### Films with (100) faces: ionisation energy, electron affinity, surface energy and band gap

The following values of ionisation energy, electron affinity, surface energy and band gap were calculated for 10 films with (100) faces with PBE, using SIESTA.

| crystal | crystal structure | film | ionisation energy (eV) | electron affinity (eV) | surface energy (J/m²) | band gap (eV) |
|---|---|---|---|---|---|---|
| Sn2SeS(100) | Pmn2_1 | 6.2 Å | 5.0 | 4.19 | 0.434 | 0.815 |
| Al2GaAs3(100) | I-4m2 | 10.0 Å | 5.1 | 4.19 | 0.715 | 0.877 |
| ZrGeO4(100) | Cmmm | 13.2 Å | 7.6 | 6.64 | 0.696 | 0.928 |
| In5As4P(100) | I-4m2 | 4.3 Å | 5.1 | 3.52 | 0.400 | 1.567 |
| Al4N3F3(100) | C2 | 16.4 Å | 4.7 | 3.11 | 1.866 | 1.579 |
| CsNa2BO3(100) | Pmmn | 14.7 Å | 3.7 | 1.63 | 0.711 | 2.112 |
| BaTa2O6(100) | Pbam | 9.1 Å | 5.6 | 2.93 | 0.781 | 2.648 |
| MgSiO3(100) | C2/m | 10.4 Å | 6.5 | 3.57 | 1.164 | 2.941 |
| ZrO2(100) | P4_2/mnm | 9.7 Å | 7.2 | 3.44 | 1.111 | 3.798 |
| BaHCl(100) | P4/nmm | 6.6 Å | 4.3 | 0.47 | 0.507 | 3.844 |

At 3.844 eV, the band gap of BaHCl(100) is the largest in the set. That of Sn2SeS(100), 0.815 eV, is the smallest. Across the table, the electron affinity generally falls as the band gap rises. The tendency does not hold for MgSiO3(100) and Al4N3F3(100). The band gap of MgSiO3(100) is larger, 2.941 eV against 1.579 eV, but its electron affinity, 3.57 eV, is larger than that of Al4N3F3(100), 3.11 eV. The band gap of ZrO2(100) (3.798 eV) is close to that of BaHCl(100) (3.844 eV), whereas the electron affinity differs markedly, at 3.44 eV and 0.47 eV.